We look at the longitudinal speed of sound, lattice parameter a, elastic constant C12 and estimated Vickers hardness of 11 crystals of space group I-4m2. The numbers are calculated, not measured. The method is GFN1-xTB, and the program is tblite.

| crystal | longitudinal speed of sound (km/s) | a (Å) | C12 (GPa) | estimated Vickers hardness (GPa) |
|---|---|---|---|---|
| Si4GeC5 | 10.242 | 3.189 | 57.41 | 19.9 |
| Ge4C | 5.354 | 3.799 | 49.99 | 6.6 |
| Al5AsP4 | 6.743 | 3.933 | 28.80 | 5.5 |
| Al3As2P | 5.714 | 3.936 | 32.12 | 4.7 |
| AlGa4As4N | 4.601 | 3.940 | 31.99 | 4.5 |
| AlGa2AsP2 | 5.480 | 4.002 | 28.95 | 5.3 |
| Ga3AsP2 | 5.189 | 4.023 | 28.99 | 5.3 |
| Al3Ga4As6P | 4.819 | 4.024 | 27.99 | 4.6 |
| Al2InP3 | 5.977 | 4.049 | 37.09 | 4.7 |
| GaIn2AsP2 | 4.519 | 4.140 | 36.22 | 3.6 |
| AlIn2AsP2 | 4.670 | 4.163 | 40.74 | 3.4 |

Of all crystals in the table, Si4GeC5 has the highest elastic constant C12, at 57.41 GPa. The lowest elastic constant C12 belongs to Al3Ga4As6P, at 27.99 GPa. The elastic constant C12 does not follow the lattice parameter a in any clear way. Neither rises nor falls with the other. The mean elastic constant C12 is 31.97 GPa for the 8 crystals that contain arsenic. It is 48.16 GPa for the others.